## Minimum direct gaps of crystals of space group Pmn2_1

Using Quantum ESPRESSO with PBE, I obtained minimum direct gaps for 10 crystals of space group Pmn2_1. These are listed in the table. For the structures, I used those obtained earlier by relaxation with PBEsol. The mean atomic mass is given by the formula and was not part of the calculations.

| crystal | mean atomic mass (u) | minimum direct gap (eV) |
|---|---|---|
| Pb2SeS | 131.4 | 0.252 |
| HfTiO4 | 48.4 | 3.608 |
| CdSO4 | 34.7 | 3.639 |
| AlInP2 | 50.9 | 1.530 |
| Ba2CdHgTe4 | 137.3 | 0.944 |
| InAlN2 | 42.5 | 1.084 |
| HgGeSe2 | 107.8 | 0.513 |
| HfSnO4 | 60.2 | 2.403 |
| Ba2CdHgS4 | 89.5 | 1.455 |
| GaCd2AgS4 | 66.3 | 1.090 |

The mean atomic mass and the minimum direct gap tend to move in opposite directions: a higher mean atomic mass usually comes with a smaller minimum direct gap. HfSnO4 and InAlN2 are an exception. HfSnO4 has the higher mean atomic mass (60.2 u against 42.5 u). Yet its minimum direct gap is larger, at 2.403 eV against 1.084 eV. I find the largest minimum direct gap for CdSO4 (3.639 eV) and the smallest for Pb2SeS (0.252 eV). I note that calculations like these cannot tell which of the crystals can be made. Some of them exist only on paper.